### Table of mean nearest-neighbour distance, surface energy and work function for films that contain platinum

Values of mean nearest-neighbour distance, surface energy and work function are given for 8 films that contain platinum. All were calculated with PBE in VASP.

```
crystal	crystal structure	film	mean nearest-neighbour distance (Å)	surface energy (J/m²)	work function (eV)
Pt2Si3(0001)	P6_3/mmc	6.0 Å	2.4225	1.154	4.25
NiPtSi2(100)	Pmn2_1	5.3 Å	2.3070	1.543	4.68
Al2PtIr(110)	P4/mmm	4.1 Å	2.6223	1.924	4.92
CoPtSi2(001)	P2_1	9.6 Å	2.3513	1.071	5.00
Pt3Te2Se4(010)	C2/m	5.8 Å	2.5083	0.733	5.29
Pt2Si(100)	I4/mmm	4.0 Å	2.4324	1.468	5.32
Pt2Ir(001)	Immm	4.2 Å	2.7058	2.014	5.46
AuPt(10-10)	R-3m	5.8 Å	2.7403	1.250	5.49
```

Where the work function is larger, the mean nearest-neighbour distance is mostly larger as well. An exception is Pt2Si(100): its work function is larger than that of Al2PtIr(110) (5.32 eV against 4.92 eV), but its mean nearest-neighbour distance is smaller (2.4324 Å against 2.6223 Å). The largest mean nearest-neighbour distance in the table belongs to AuPt(10-10) (2.7403 Å), the smallest mean nearest-neighbour distance to NiPtSi2(100) (2.3070 Å).